### Calculated longitudinal speed of sound and Young's modulus of crystals that contain iodine

This table gives the longitudinal speed of sound and Young's modulus of 11 crystals that contain iodine. The figures were calculated, using PBEsol within VASP. Unlike the other columns, the mean atomic mass is fixed by the formula and was not computed.

```
crystal                    mean atomic mass (u)  longitudinal speed of sound (km/s)  Young's modulus (GPa)
Na4IF3 (Pm-3m)                            34.48                                4.08                  39.48
YTi2S4I (P4/mmm)                          54.97                                5.32                  79.59
CsGeI3 (cubic perovskite)                117.25                                2.82                  31.90
Mg2AsI (R3m)                              62.61                                3.31                  24.81
KGeI3 (cubic perovskite)                  98.49                                2.97                  30.09
Na4SrSe2I2 (P4/mmm)                       65.70                                2.84                  14.52
RbGeI3 (cubic perovskite)                107.76                                2.88                  30.01
K4I3F (Pm-3m)                             69.51                                2.77                  17.75
CsRbZrI6 (F-43m)                         119.00                                2.02                  14.83
Cu4IBr3 (P-43m)                           77.60                                3.56                  38.13
Li6PIO5 (F-43m)                           21.50                                5.90                  91.50
```

The highest Young's modulus in the table belongs to Li6PIO5, at 91.50 GPa, and the lowest to Na4SrSe2I2, at 14.52 GPa. As a general trend, a crystal with a higher longitudinal speed of sound tends to have a higher Young's modulus too. The trend does not hold for Mg2AsI and CsGeI3. Although the longitudinal speed of sound of Mg2AsI is higher (3.31 km/s against 2.82 km/s), its Young's modulus of 24.81 GPa is lower than the 31.90 GPa of CsGeI3. Compare also Na4SrSe2I2 with K4I3F. Of the two, Na4SrSe2I2 has the higher longitudinal speed of sound, 2.84 km/s as opposed to 2.77 km/s, and yet the lower Young's modulus, 14.52 GPa as opposed to 17.75 GPa. The series KGeI3 30.09 GPa, RbGeI3 30.01 GPa, CsGeI3 31.90 GPa replaces one element by the next one down its group, and the Young's modulus goes up at some steps and down at others.